**Table of Young's modulus, birefringence, electronic permittivity and bulk modulus for crystals of space group P-3m1**

We computed the Young's modulus, birefringence, electronic permittivity and bulk modulus of 10 crystals of space group P-3m1 at the PBE level in VASP, and the table gathers the values.

```
crystal     Young's modulus (GPa)  birefringence, extraordinary less ordinary index  electronic relative permittivity  bulk modulus (GPa)
CsTlI2                      11.60                                           -0.0366                               3.7               10.56
ScAlAg2O4                  120.89                                           -0.0811                               5.9              133.71
Ba3Zr2TiO9                 235.60                                           -0.0028                               5.4              153.25
CsTlCl2                     16.01                                            0.0115                               3.0               14.90
Li2SnN2                    205.05                                           -0.3195                               6.4              114.12
YSc2F9                      93.98                                            0.0000                               2.1               83.39
LaYGa2O6                   150.49                                           -0.0125                               4.4              146.45
ScAl2GaO6                  256.68                                           -0.0963                               4.0              195.96
CsTlBr2                     14.20                                           -0.0055                               3.3               12.90
LuScAl2O6                  245.62                                           -0.0655                               4.0              187.34
```

The electronic permittivity ranges from 2.1 for YSc2F9 to 6.4 for Li2SnN2. As a rule, though not a strict one, the electronic permittivity decreases as the birefringence increases.

One departure concerns Ba3Zr2TiO9 and CsTlI2. With -0.0028, Ba3Zr2TiO9 has a higher birefringence than CsTlI2 with -0.0366, but its electronic permittivity is higher: 5.4 compared with 3.7. The mean electronic permittivity is 3.3 among the 3 entries that contain thallium and 4.6 among those that do not.